## Volume per atom and formation energy of crystals of four elements

For 11 crystals of four elements, the table gives volume per atom and formation energy as calculated with MACE-MPA-0 in MACE.

| crystal | structure | volume per atom (Å³) | formation energy (eV/atom) |
|---|---|---|---|
| Cd3Pb3SeS5 | P3m1 | 31.18 | -0.50 |
| YCd4SbS4 | P4/mmm | 25.74 | -0.63 |
| Ba2H3Se6N | P-62m | 25.22 | -0.46 |
| Cd6PtRuC2 | P4/mmm | 18.00 | 0.92 |
| ZrSn2Pb3O9 | Amm2 | 14.68 | -1.89 |
| HfCoNiSi2 | Cccm | 13.57 | -0.76 |
| Sr2MgReO6 | Fm-3m | 12.77 | -2.61 |
| Ce2AlRuO6 | I4/m | 11.56 | -2.77 |
| HfNb2CN2 | I4/mmm | 11.43 | -1.01 |
| LaYAl2O6 | Pmma | 10.82 | -3.44 |
| Mg9Zn2CdO12 | C2/m | 10.07 | -2.44 |

- The volume per atom is largest for Cd3Pb3SeS5 and smallest for Mg9Zn2CdO12, at 31.18 Å³ and 10.07 Å³.
- Crystals with a higher formation energy mostly have a larger volume per atom as well.
- Cd6PtRuC2 and Cd3Pb3SeS5 run against this: Cd6PtRuC2 has the higher formation energy (0.92 eV/atom against -0.50 eV/atom), yet its volume per atom is smaller (18.00 Å³ against 31.18 Å³).
- The mean volume per atom is 11.98 Å³ among the 5 crystals that contain oxygen and 20.86 Å³ among the rest.

These results say nothing about whether every crystal listed can be made. Some of them exist only on paper.